## Minimum direct gaps of crystals of three elements

The table lists minimum direct gaps for 8 crystals of three elements, calculated with PBE+D3 in Quantum ESPRESSO 7.5. The geometries of the crystals come from an earlier relaxation with PBEsol. The mean atomic mass is not a result of the calculations, but follows directly from the chemical formula.

| crystal | structure | minimum direct gap (eV) | mean atomic mass (u) |
|---|---|---|---|
| BaCO3 | P6_3/mmc | 4.334 | 39 |
| RbGaH4 | I-4m2 | 3.856 | 27 |
| MgGeO3 | C2/c | 2.869 | 29 |
| GaBP2 | P3m1 | 1.026 | 36 |
| Ga2AsP | R3m | 1.014 | 61 |
| CuSbS2 | Pnma | 0.968 | 62 |
| GaInP2 | R3m | 0.726 | 62 |
| InAlSb2 | I-42d | 0.576 | 96 |

The minimum direct gap ranges from 0.576 eV for InAlSb2 to 4.334 eV for BaCO3. There is a general tendency for a larger minimum direct gap to go with a lower mean atomic mass. The tendency does not hold for BaCO3 and MgGeO3. Although the minimum direct gap of BaCO3 is larger (4.334 eV compared with 2.869 eV), its mean atomic mass of 39 u is higher than the 29 u of MgGeO3. The 3 crystals that contain phosphorus have a mean minimum direct gap of 0.922 eV, compared with 2.521 eV for the others.